### Calculated band gap, electron affinity and ionisation energy for a set of films that contain cadmium

This screening covered 11 films that contain cadmium. Their band gap, electron affinity and ionisation energy were computed with PBE in VASP 6.6.1 and are collected in the table. All calculations start from structures previously relaxed with PBEsol.

```
crystal,crystal structure,film,band gap (eV),electron affinity (eV),ionisation energy (eV)
CdGeP2(110),I-42d,6.1 Å,0.6,4.805,5.4
CdSiN2(11-20),R3m,9.4 Å,0.4,4.591,5.0
CdHgTeS(11-20),R3m,8.7 Å,0.9,4.397,5.3
Mg2Cd3O5(001),–,"12 Å, Mg at the surface",0.6,4.330,4.9
CdPbTe2(11-20),R-3m,8.8 Å,0.5,4.136,4.7
CdS(110),zinc blende,6.2 Å,1.8,4.017,5.8
Cd2TeS(11-20),P3m1,8.7 Å,1.6,3.932,5.5
Cd3Te2Se(100),Imm2,9.0 Å,1.5,3.910,5.4
CdTe(110),zinc blende,11.4 Å,1.3,3.876,5.2
Mg2Zn2CdS5(11-20),R3m,3.9 Å,2.6,3.503,6.1
NaLaCd4P4(100),P2/m,14.0 Å,1.0,3.260,4.3
```

Where the band gap is larger, the ionisation energy is usually higher too. NaLaCd4P4(100) goes against the trend when set beside CdSiN2(11-20). Its band gap is larger, 1.0 eV against 0.4 eV, while its ionisation energy is lower, 4.3 eV against 5.0 eV. The 4 crystals that contain sulfur have a mean ionisation energy of 5.7 eV, compared with 5.0 eV for the rest.